## Crystals of space group R3m that contain oxygen, with computed maximum zone-centre phonon frequency without LO shift, minimum optical phonon frequency, density and mean nearest-neighbour distance

Calculations with MACE-MPA-0 in MACE 0.3.16 were carried out for 9 crystals of space group R3m that contain oxygen, and the resulting maximum zone-centre phonon frequency without LO shift, minimum optical phonon frequency, density and mean nearest-neighbour distance are tabulated below.

| crystal | max. phonon at Γ, no LO shift (cm⁻¹) | min. optical phonon at Γ (cm⁻¹) | density (g/cm³) | mean nearest-neighbour distance (Å) |
|---|---|---|---|---|
| KAgO | 303 | 22.72 | 4.4 | 2.4901 |
| CaAlInO4 | 682 | 89.62 | 4.5 | 2.0207 |
| CaZn3O4 | 551 | 37.25 | 4.5 | 2.0308 |
| SrAlInO4 | 687 | 66.92 | 5.0 | 2.0409 |
| YAlO3 | 740 | 36.75 | 5.3 | 1.9777 |
| BaSrZr2O6 | 777 | -134.49 | 5.5 | 2.2403 |
| BaAlInO4 | 722 | 53.56 | 5.5 | 2.0633 |
| CdO | 432 | 34.01 | 6.3 | 2.2263 |
| CaHf2PbO6 | 791 | -163.69 | 8.1 | 2.1128 |

A tendency can be seen in the table: where the minimum optical phonon frequency is higher, the mean nearest-neighbour distance is usually smaller. If SrAlInO4 is compared with YAlO3, the tendency is seen to be reversed. The minimum optical phonon frequency of SrAlInO4 (66.92 cm⁻¹) is higher than that of YAlO3 (36.75 cm⁻¹), whereas its mean nearest-neighbour distance (2.0409 Å) is larger than that of YAlO3 (1.9777 Å).

The same is observed for KAgO relative to CaHf2PbO6: with 22.72 cm⁻¹ against -163.69 cm⁻¹, the minimum optical phonon frequency of KAgO is higher, and yet its mean nearest-neighbour distance is larger, at 2.4901 Å compared with 2.1128 Å. Of the crystals listed, CaAlInO4 has the highest minimum optical phonon frequency (89.62 cm⁻¹), while CaHf2PbO6 has the lowest minimum optical phonon frequency (-163.69 cm⁻¹). A negative value in the phonon frequency column is to be read as an imaginary frequency. Such a frequency shows that the structure, as given, is not stable.